### Surface energy, ionisation energy, band gap and mean nearest-neighbour distance of films that contain germanium

For 15 films that contain germanium, the surface energy, ionisation energy, band gap and mean nearest-neighbour distance were calculated with r2SCAN using VASP, and the results are collected in the table below.

| crystal | crystal structure | film | surface energy (J/m²) | ionisation energy (eV) | band gap (eV) | mean nearest-neighbour distance (Å) |
|---|---|---|---|---|---|---|
| ZrSiGe2O8(100) | Cmmm | 9.3 Å | 1.1 | 7.153 | 1.47 | 1.83 |
| HfGeO4(100) | Cmmm | 12.9 Å | 1.1 | 8.238 | 1.75 | 1.90 |
| SiGeN2O(010) | Cc | 5.6 Å | 2.0 | 6.583 | 2.51 | 1.67 |
| SiGeO4(001) | P2_1 | 14.1 Å | 1.7 | 8.378 | 3.49 | 1.64 |
| CdGeP2(110) | I-42d | 6.1 Å | 0.7 | 5.582 | 0.84 | 2.34 |
| AlGeP(11-20) | P3m1 | 9.8 Å | 1.1 | 5.235 | 0.57 | 2.36 |
| MgGeP2(110) | I-42d | 8.2 Å | 0.8 | 5.588 | 1.25 | 2.33 |
| CdCu2GeSe4(100) | I-42m | 14.3 Å | 0.7 | 5.764 | 0.78 | 2.39 |
| TiGeO4(100) | I-4m2 | 3.7 Å | 0.8 | 8.491 | 4.01 | 1.82 |
| MgGeN2(11-20) | R3m | 4.8 Å | 1.5 | 5.311 | 0.97 | 1.83 |
| ZnGeN2(11-20) | R3m | 6.4 Å | 1.3 | 5.723 | 0.96 | 1.84 |
| CdGeAs2(110) | I-42d | 4.3 Å | 0.5 | 5.538 | 1.14 | 2.41 |
| Ge2TeSe(11-20) | R3m | 6.1 Å | 0.4 | 5.201 | 0.90 | 2.54 |
| GeSnO4(100) | I-4m2 | 5.8 Å | 1.0 | 6.599 | 1.76 | 1.88 |
| GeO2(0001) | P3_221 | 9.5 Å | 0.8 | 8.627 | 4.21 | 1.74 |

Taken as a whole, the table suggests that a higher ionisation energy usually accompanies a larger band gap. MgGeN2(11-20) and CdCu2GeSe4(100) illustrate an exception: the band gap of MgGeN2(11-20) (0.97 eV) is larger than that of CdCu2GeSe4(100) (0.78 eV), but the ionisation energy of MgGeN2(11-20) (5.311 eV) is lower than that of CdCu2GeSe4(100) (5.764 eV).